Here we turn to 11 films that contain tin, whose minimum direct gap, ionisation energy and electron affinity were calculated with PBEsol. All calculations were made in GPAW 26.7.0, and the table below sets out the results. The structures used here are not relaxed with the present method but had been relaxed earlier with PBE.

```
crystal,crystal structure,film,minimum direct gap (eV),ionisation energy (eV),electron affinity (eV)
Li2SnN2(10-11),P-3m1,7.6 Å,1.4,3.93,2.7
SiGeSn2(11-20),R3m,"4.3 Å, H-capped",1.9,5.00,3.4
SiSn(110),zinc blende,"10.7 Å, H-capped",1.0,4.53,3.6
CdSnTe3(11-20),R3m,8.8 Å,0.9,4.74,4.0
GeSn(11-20),R-3m,"8.8 Å, H-capped",0.3,4.38,4.1
CdSnSb2(11-20),R3m,4.7 Å,0.7,4.86,4.1
SiSnC2(11-20),P6_3mc,8.4 Å,0.4,4.76,4.4
SiGe2Sn3C6(010),Cm,15.3 Å,0.6,5.06,4.6
Rb2SnBr6(111),Fm-3m,12.7 Å,1.4,6.31,4.9
TiSnS4(110),Imma,10.2 Å,0.8,6.29,5.5
SnSiO4(010),Cmmm,13.0 Å,1.4,7.33,5.9
```

The highest ionisation energy in the table belongs to SnSiO4(010) (7.33 eV), the lowest to Li2SnN2(10-11) (3.93 eV). The electron affinity tends to follow the ionisation energy. Crystals whose ionisation energy is higher mostly show a larger electron affinity, though not in every case. Compare SiGeSn2(11-20) with GeSn(11-20). The ionisation energy is 5.00 eV for SiGeSn2(11-20) and 4.38 eV for GeSn(11-20), so that of SiGeSn2(11-20) is higher. Even so, the electron affinity of SiGeSn2(11-20), 3.4 eV, is smaller than that of GeSn(11-20), 4.1 eV.